This memo covers 10 crystals that contain copper. For each, Fermi velocity and density were calculated with r2SCAN+SOC, using the unnamed code.

| crystal | mean Fermi velocity (×10⁵ m/s) | density (g/cm³) |
|---|---|---|
| La2CuAu (P4/mmm) | 4.57 | 8.765 |
| BaNiCu2 (R3m) | 4.91 | 6.544 |
| InCu2N (R-3m) | 5.74 | 7.875 |
| Al2CuIr (P4/mmm) | 6.97 | 9.772 |
| Cu3Ge (I4/mmm) | 8.93 | 8.839 |
| AlCu (CsCl type) | 9.12 | 5.819 |
| Cu3Si (I4/mmm) | 9.45 | 7.832 |
| Cu3Sn (I4/mmm) | 10.26 | 9.181 |
| CuAu (P4/mmm) | 10.68 | 14.981 |
| AlCu3 (Fm-3m) | 12.21 | 7.477 |

The density ranges from 5.819 g/cm³ for AlCu to 14.981 g/cm³ for CuAu. In this table the Fermi velocity and the density show no clear relation. Going down the group, with all else fixed, the density grows steadily: Cu3Si 7.832 g/cm³, Cu3Ge 8.839 g/cm³, Cu3Sn 9.181 g/cm³.